For 7 crystals that contain lithium, the density of states near the Fermi level and Fermi velocity given below were calculated with RPBE using Elk 10.4.9. The structures used here had first been relaxed with PBEsol. Only the mean atomic mass is taken from the formula. The other values are calculated.

\begin{tabular}{lrrrr}
\hline
crystal & structure & mean atomic mass (u) & DOS within 0.2 eV of the Fermi level (states/eV per atom) & mean Fermi velocity (×10⁵ m/s) \\
\hline
LiNb & CsCl type & 49.92 & 0.64 & 4.91 \\
LiPd & CsCl type & 56.68 & 0.32 & 7.65 \\
LiHg & CsCl type & 103.77 & 0.30 & 11.83 \\
LiAlAg2 & Heusler & 62.42 & 0.27 & 12.21 \\
LiGaAg2 & Heusler & 73.10 & 0.27 & 12.31 \\
LiIn & CsCl type & 60.88 & 0.29 & 12.39 \\
LiInAg2 & Heusler & 84.38 & 0.27 & 12.68 \\
\hline
\end{tabular}

The density of states near the Fermi level and the Fermi velocity tend to move in opposite directions: a higher density of states near the Fermi level usually means a lower Fermi velocity. The tendency does not hold for LiIn and LiAlAg2. Although LiIn has the higher density of states near the Fermi level, 0.29 states/eV per atom compared with 0.27 states/eV per atom, its Fermi velocity of 12.39 ×10⁵ m/s is higher than the 12.21 ×10⁵ m/s of LiAlAg2. Averaged over the 3 crystals that contain silver, the Fermi velocity is 12.40 ×10⁵ m/s. For the remaining crystals the mean is 9.20 ×10⁵ m/s. The Fermi velocity ranges from 4.91 ×10⁵ m/s for LiNb to 12.68 ×10⁵ m/s for LiInAg2.